### Calculated Young's modulus and elastic constant C44 for crystals that contain carbon

Using CP2K 2026.2 with LDA, we obtained the Young's modulus and elastic constant C44 of 8 crystals that contain carbon, listed in the table below.

| crystal | Young's modulus (GPa) | C44 (GPa) |
|---|---|---|
| RbC8 (P6/mmm) | 179.46 | 5 |
| Si3C5 (P-43m) | 542.90 | 288 |
| Si2PbC3 (I-4m2) | 339.28 | 173 |
| Si2SnC (I-42d) | 198.84 | 106 |
| SnC (P6_3mc) | 257.15 | 91 |
| Ge3C (P3m1) | 152.96 | 59 |
| VC (rock salt) | 593.15 | 212 |
| Si2GeC (P-4m2) | 160.66 | 105 |

VC reaches the highest Young's modulus in the table (593.15 GPa), while Ge3C has the lowest (152.96 GPa). The table shows a tendency for the Young's modulus to rise along with the elastic constant C44. An exception appears between Si3C5 (elastic constant C44 288 GPa, Young's modulus 542.90 GPa) and VC (elastic constant C44 212 GPa, Young's modulus 593.15 GPa). The elastic constant C44 is higher for Si3C5, but its Young's modulus is lower.